### Crystals of space group I4/mmm: Fermi velocity, formation energy and density of states near the Fermi level

Calculations with PBEsol, carried out in Quantum ESPRESSO, yielded the Fermi velocity, formation energy and density of states near the Fermi level of the 13 crystals of space group I4/mmm shown in the table. The mean atomic mass listed in the table is obtained from the formula alone.

```
crystal,mean atomic mass (u),mean Fermi velocity (×10⁵ m/s),formation energy (eV/atom),DOS within 0.2 eV of the Fermi level (states/eV per atom)
LiAg3,83,10.777,-0.14,0.29
CuHg3,166,10.116,0.19,0.32
Cu3Si,55,8.880,-0.10,0.24
ScAg2,87,5.110,-0.34,0.40
Zr2Pd,96,4.266,-0.50,0.67
Ta2V,138,4.121,0.03,1.47
NbNi3,67,4.049,-0.32,0.42
MoGe2,80,3.987,-0.24,0.24
Fe2Ni,57,3.692,-0.01,0.77
Al2Co,38,3.300,-0.41,0.47
Cr2In,73,2.871,0.27,0.90
GaFe3,59,1.915,-0.02,1.10
CoCu3,62,1.889,0.18,1.19
```

Nearly equal Fermi velocity (4.121 ×10⁵ m/s for Ta2V, 4.049 ×10⁵ m/s for NbNi3) does not imply similar density of states near the Fermi level here, as the values of 1.47 states/eV per atom and 0.42 states/eV per atom show. Crystals with a higher Fermi velocity tend to have a lower density of states near the Fermi level. An exception is formed by Ta2V and Al2Co: Ta2V has the higher Fermi velocity (4.121 ×10⁵ m/s against 3.300 ×10⁵ m/s), yet its density of states near the Fermi level is higher (1.47 states/eV per atom against 0.47 states/eV per atom).